For 10 films that contain oxygen, I computed the ionisation energy, band gap and electron affinity with VASP at the HSEsol level, and the results are collected in the following table. I took the structures from an earlier relaxation with PBE.

```
crystal,crystal structure,film,ionisation energy (eV),band gap (eV),electron affinity (eV)
CuBiSeO(100),P4/nmm,7.9 Å,4.933,1.19,3.7
Bi2SeO2(101),I4/mmm,11.2 Å,5.182,2.02,3.2
CeO2(111),fluorite,9.5 Å,7.266,3.39,3.9
MgZnO2(11-20),R3m,8.2 Å,6.770,3.44,3.3
TiSiO4(100),Pmn2_1,8.5 Å,7.449,3.74,3.7
ZrGeO4(100),I-4m2,7.7 Å,7.899,4.28,3.6
ZrO2(100),P4_2/nmc,9.1 Å,6.110,4.33,1.8
HfO2(001),rutile,8.1 Å,6.388,4.62,1.8
MgO(001),rock salt,12.7 Å,6.451,5.01,1.4
SiO2(110),C222_1,4.4 Å,9.721,7.28,2.4
```

The table shows a general trend of smaller electron affinities in crystals with larger band gaps. Compared with Bi2SeO2(101), TiSiO4(100) has a larger band gap, 3.74 eV against 2.02 eV. Its electron affinity, however, is larger: 3.7 eV for TiSiO4(100) and 3.2 eV for Bi2SeO2(101). Of the crystals in the table, CeO2(111) has the largest electron affinity (3.9 eV) and MgO(001) the smallest (1.4 eV). ZrGeO4(100) and ZrO2(100) are almost alike in band gap, at 4.28 eV and 4.33 eV, while their electron affinity differs clearly, being 3.6 eV for ZrGeO4(100) and 1.8 eV for ZrO2(100).